Here are 8 films that contain iridium. The surface energy, density of states near the Fermi level and work function in each row come from PBEsol calculations run in GPAW.

| crystal | crystal structure | film | surface energy (J/m²) | DOS within 0.2 eV of the Fermi level (states/eV per atom) | work function (eV) |
|---|---|---|---|---|---|
| IrSn2(111) | fluorite | 7.3 Å | 0.8 | 0.528 | 4.5 |
| LiGa2Ir(110) | Heusler | 10.6 Å | 1.2 | 0.403 | 4.4 |
| ScIrSi3(100) | I4mm | 6.1 Å | 1.3 | 0.497 | 4.5 |
| TiIrSi2(010) | P2_1/m | 8.0 Å | 1.5 | 0.624 | 4.9 |
| PtIrSi2(010) | P2_1/m | 7.1 Å | 2.2 | 0.449 | 4.9 |
| IrW(001) | Pmma | 9.6 Å | 2.9 | 0.848 | 5.2 |
| Co6Ir(10-11) | R-3 | 12.5 Å | 2.9 | 1.387 | 4.5 |
| RhIr3(100) | I4/mmm | 7.6 Å | 3.3 | 1.573 | 5.6 |

- Crystals with a higher surface energy mostly have a higher density of states near the Fermi level too.
- IrSn2(111) and PtIrSi2(010) are one counterexample. The surface energy of PtIrSi2(010) (2.2 J/m²) is higher than that of IrSn2(111) (0.8 J/m²), but the density of states near the Fermi level of PtIrSi2(010) (0.449 states/eV per atom) is lower than that of IrSn2(111) (0.528 states/eV per atom).
- The surface energy ranges from 0.8 J/m² for IrSn2(111) up to 3.3 J/m² for RhIr3(100).